Calculations with PET-OMat-S in UPET 0.3.1 gave the surface energy and mean nearest-neighbour distance of the 12 films that contain nickel shown below.

| crystal | crystal structure | film | surface energy (J/m²) | mean nearest-neighbour distance (Å) |
|---|---|---|---|---|
| Ga2Ni3Sn2(001) | C2/m | 9.8 Å | 0.824 | 2.453 |
| NiAg3(111) | Cu3Au type | 9.2 Å | 0.904 | 2.749 |
| La2Ni3(110) | Cmce | 8.8 Å | 0.918 | 2.538 |
| AlNiPdBi(100) | Pmn2_1 | 4.2 Å | 0.961 | 2.466 |
| NiPdGe2(010) | P2_1/m | 7.0 Å | 1.119 | 2.383 |
| Ni3Sn(100) | Pmmn | 4.2 Å | 1.327 | 2.526 |
| NbAl2Ni(100) | I-4m2 | 3.8 Å | 1.635 | 2.529 |
| NiRuSiGe(001) | P2_1 | 4.6 Å | 1.764 | 2.355 |
| Al2NiRu(110) | P4/mmm | 10.5 Å | 1.884 | 2.513 |
| NiPtMo(100) | Imm2 | 6.7 Å | 2.508 | 2.551 |
| TiNi4Mo(110) | C2/m | 10.1 Å | 2.567 | 2.475 |
| NiPtRu2(11-20) | P3m1 | 6.7 Å | 2.576 | 2.533 |

Sorting by mean nearest-neighbour distance gives no consistent order in surface energy. Ni3Sn(100) and NiPtRu2(11-20) are close in mean nearest-neighbour distance, at 2.526 Å and 2.533 Å, yet well apart in surface energy, at 1.327 J/m² and 2.576 J/m². The largest mean nearest-neighbour distance in the table belongs to NiAg3(111) (2.749 Å), the smallest to NiRuSiGe(001) (2.355 Å).